Table of gap between filled and empty levels and maximum atomic spin moment for point defects in crystals that contain silicon

The table below contains 9 point defects in crystals that contain silicon, together with their gap between filled and empty levels and maximum atomic spin moment as calculated in the unnamed plane-wave code with HISS. Before these calculations, the structures were relaxed with r2SCAN.

<table>
<tr><th>crystal</th><th>crystal structure</th><th>defect</th><th>gap between filled and empty levels (eV)</th><th>max. spin moment of an atom (μB)</th></tr>
<tr><td>Ni2SiO4</td><td>spinel</td><td>F-doped, cell of 28 atoms</td><td>2.6</td><td>1.78</td></tr>
<tr><td>Si3N4</td><td>P31c</td><td>Zn-doped, cell of 28 atoms</td><td>1.3</td><td>0.59</td></tr>
<tr><td>YSiTe3</td><td>–</td><td>Si-on-Te antisite, sheet, cell of 40 atoms</td><td>1.7</td><td>0.59</td></tr>
<tr><td>SiO2</td><td>P3_221</td><td>Fe-doped, cell of 27 atoms</td><td>2.8</td><td>3.31</td></tr>
<tr><td>CdSiN2</td><td>Pna2_1</td><td>C-doped, cell of 32 atoms</td><td>1.8</td><td>0.42</td></tr>
<tr><td>MgSiN2</td><td>Pna2_1</td><td>V-doped, cell of 32 atoms</td><td>4.0</td><td>0.84</td></tr>
<tr><td>SiGe3Sn2N8</td><td>R3m</td><td>Ge vacancy, cell of 27 atoms</td><td>0.7</td><td>0.66</td></tr>
<tr><td>SiC</td><td>P6_3mc</td><td>Mo-doped, cell of 48 atoms</td><td>1.9</td><td>1.21</td></tr>
<tr><td>SrSiO3</td><td>C2/c</td><td>B-doped, cell of 30 atoms</td><td>3.3</td><td>0.38</td></tr>
</table>

There is no clear tendency linking the maximum atomic spin moment to the gap between filled and empty levels here. The largest maximum atomic spin moment in the table belongs to Fe-doped SiO2, at 3.31 μB, and the smallest to B-doped SrSiO3, at 0.38 μB. For the 3 crystals that contain oxygen, the maximum atomic spin moment averages 1.82 μB. The other crystals average 0.72 μB.